### Ionisation energy and minimum direct gap for a set of films with (11-20) faces

The table below lists the ionisation energy and minimum direct gap of 9 films with (11-20) faces, as calculated with HSEsol in the unnamed plane-wave code. The calculations start from structures that had already been relaxed at the r2SCAN level.

| crystal | crystal structure | film | ionisation energy (eV) | minimum direct gap (eV) |
|---|---|---|---|---|
| HgZnTe2(11-20) | R3m | 11.1 Å | 5.5 | 1.565 |
| Ga2BSbAs2(11-20) | P3m1 | 7.8 Å | 5.3 | 1.635 |
| In5Sb2AsP2(11-20) | R3m | 6.5 Å | 5.3 | 1.093 |
| Ga4SbAsP2(11-20) | R3m | 10.2 Å | 5.2 | 1.440 |
| In4CdSb4S(11-20) | R3m | 9.1 Å | 5.1 | 1.425 |
| Si3Sn(11-20) | P3m1 | 10.0 Å, H-capped | 4.9 | 2.114 |
| AlInBiAs(11-20) | R3m | 20.1 Å | 4.8 | 0.593 |
| Y2GaInN4(11-20) | R-3m | 6.7 Å | 4.1 | 1.579 |
| Cs2O(11-20) | R-3m | 6.2 Å | 2.9 | 1.735 |

Among the crystals listed, Si3Sn(11-20) has the largest minimum direct gap, at 2.114 eV, and AlInBiAs(11-20) the smallest, at 0.593 eV. The values of the minimum direct gap and of the ionisation energy appear largely unrelated in the present selection. A similar minimum direct gap does not imply a similar ionisation energy: HgZnTe2(11-20) and Y2GaInN4(11-20), at 1.565 eV and 1.579 eV, have ionisation energy values of 5.5 eV and 4.1 eV.